Below are 8 crystals that contain tin with their formation energy and maximum atomic spin moment. The values come from calculations with PBE, run in VASP 6.6.1. Some of these crystals exist only on paper. Calculations of this kind do not show which ones can be made.

\begin{tabular}{lrr}
\hline
crystal & formation energy (eV/atom) & max. spin moment of an atom (μB) \\
\hline
LaCeCu2Sn2 (P-3m1) & -0.537 & 0.8 \\
MnRuSn4 (I422) & -0.084 & 2.9 \\
TiCo6Si3Sn3 (P3m1) & -0.218 & 0.3 \\
GaNi3Sn (R-3m) & -0.295 & 0.0 \\
Mn6SnP4 (P-6m2) & -0.406 & 1.9 \\
TiSi3SnC3 (P3m1) & 0.338 & 0.1 \\
MnFe5Ge2Sn2 (Cm) & -0.041 & 2.2 \\
Hf3V2Sn3 (P6\_3/mcm) & -0.253 & 0.0 \\
\hline
\end{tabular}

The mean maximum atomic spin moment is 2.3 μB for the crystals that contain manganese. There are 3 of them. The mean for all other crystals is 0.2 μB. No clear tendency connects the maximum atomic spin moment with the formation energy in these crystals.